The table lists formation energy, density and lattice parameter c for 6 crystals of space group Pnnm that contain antimony. All values were calculated with PBE in VASP.

```
crystal  formation energy (eV/atom)  density (g/cm³)   c (Å)
CrSb2                        0.0965              6.9  3.4523
NiSb2                       -0.2014              7.7  3.8956
MoSb2                        0.1857              7.8  3.2467
CoSb2                       -0.1630              8.2  3.4049
RuSb2                       -0.2318              8.7  3.2236
OsSb2                       -0.0122             10.9  3.2527
```

- Of these crystals, NiSb2 has the largest lattice parameter c, at 3.8956 Å. RuSb2 has the smallest lattice parameter c, at 3.2236 Å.
- In general, the larger the lattice parameter c, the lower the density.
- Not every pair fits. For NiSb2 the lattice parameter c is 3.8956 Å, for CrSb2 it is 3.4523 Å, so NiSb2 has the larger lattice parameter c. Its density, 7.7 g/cm³, is still higher than that of CrSb2, 6.9 g/cm³.
- The lattice parameter c of MoSb2 (3.2467 Å) is close to that of OsSb2 (3.2527 Å). The density, though, is 7.8 g/cm³ for MoSb2 and 10.9 g/cm³ for OsSb2.